We look at 10 crystals of space group Fmm2. Their volume per atom and bulk modulus were calculated with PET-OMAD-S. The code was UPET 0.3.1.

| crystal | volume per atom (Å³) | bulk modulus (GPa) |
|---|---|---|
| W2MoSi4Ge2 | 13.861 | 201.68 |
| W4Mo3 | 15.554 | 280.07 |
| TaW2Mo2 | 15.892 | 255.92 |
| Si3Ge | 21.760 | 76.09 |
| Si3Sn | 24.487 | 66.14 |
| Zn4Cd2Hg2P4Br3Cl | 25.390 | 38.79 |
| Si3Pb | 25.600 | 58.63 |
| GaInAg2Te4 | 31.576 | 45.41 |
| Na3As2PI2 | 32.151 | 10.69 |
| Pb8Te7Se | 33.281 | 38.86 |

Crystals with a higher bulk modulus mostly have a smaller volume per atom. GaInAg2Te4 and Zn4Cd2Hg2P4Br3Cl are one exception. The bulk modulus of GaInAg2Te4 is higher (45.41 GPa against 38.79 GPa). But its volume per atom is larger (31.576 Å³ against 25.390 Å³). Consider the 3 crystals that contain molybdenum. On average their volume per atom is 15.102 Å³. The remaining crystals average 27.749 Å³. Compare Zn4Cd2Hg2P4Br3Cl and Pb8Te7Se. The bulk modulus is almost equal (38.79 GPa, 38.86 GPa). The volume per atom is not (25.390 Å³, 33.281 Å³).